Density of states near the Fermi level, volume per atom and density for crystals that contain lead

The density of states near the Fermi level, volume per atom and density given here for 16 crystals that contain lead come from PBE calculations in Quantum ESPRESSO 7.5. The mean atomic mass is taken from the formula, not from any calculation.

\begin{tabular}{lrrrr}
\hline
crystal & mean atomic mass (u) & DOS within 0.2 eV of the Fermi level (states/eV per atom) & volume per atom (Å³) & density (g/cm³) \\
\hline
PbSb (P4/mmm) & 164.48 & 0.654 & 32.2 & 8.5 \\
Au2PbSb2 (Cmcm) & 168.93 & 0.527 & 32.1 & 8.7 \\
Pb4As (I4/mmm) & 180.74 & 0.496 & 29.8 & 10.1 \\
GaPb3 (P6\_3/mmc) & 172.83 & 0.561 & 29.2 & 9.8 \\
AlPb3 (P-6m2) & 162.15 & 0.579 & 28.8 & 9.4 \\
SiGe2Pb (R3m) & 95.14 & 0.154 & 27.3 & 5.8 \\
MgPb (C2/m) & 115.75 & 0.448 & 26.7 & 7.2 \\
SiPb (I-4m2) & 117.64 & 0.494 & 24.6 & 7.9 \\
YZnPb (Imma) & 120.50 & 0.723 & 24.6 & 8.1 \\
NbPb2 (P6\_222) & 169.10 & 0.626 & 23.7 & 11.8 \\
GePb3C2 (P3m1) & 119.71 & 0.243 & 23.6 & 8.4 \\
Mg2PbP2 (P-4m2) & 63.55 & 0.426 & 22.3 & 4.7 \\
ScTaGe2Pb2 (C2) & 130.93 & 0.466 & 21.2 & 10.3 \\
GePbAsN (P3m1) & 92.19 & 0.332 & 19.8 & 7.7 \\
TiNbPb2O6 (P4/mmm) & 65.12 & 0.255 & 13.1 & 8.3 \\
TiTaPb2O6 (I4/m) & 73.92 & 0.319 & 13.1 & 9.4 \\
\hline
\end{tabular}

NbPb2 and GePb3C2 have nearly the same volume per atom (23.7 Å³ and 23.6 Å³) but clearly different mean atomic mass (169.10 u and 119.71 u). Volume per atom and mean atomic mass tend to rise together: a larger volume per atom mostly means a higher mean atomic mass. Against this, SiGe2Pb has a larger volume per atom than ScTaGe2Pb2 (27.3 Å³ against 21.2 Å³) but a lower mean atomic mass (95.14 u against 130.93 u).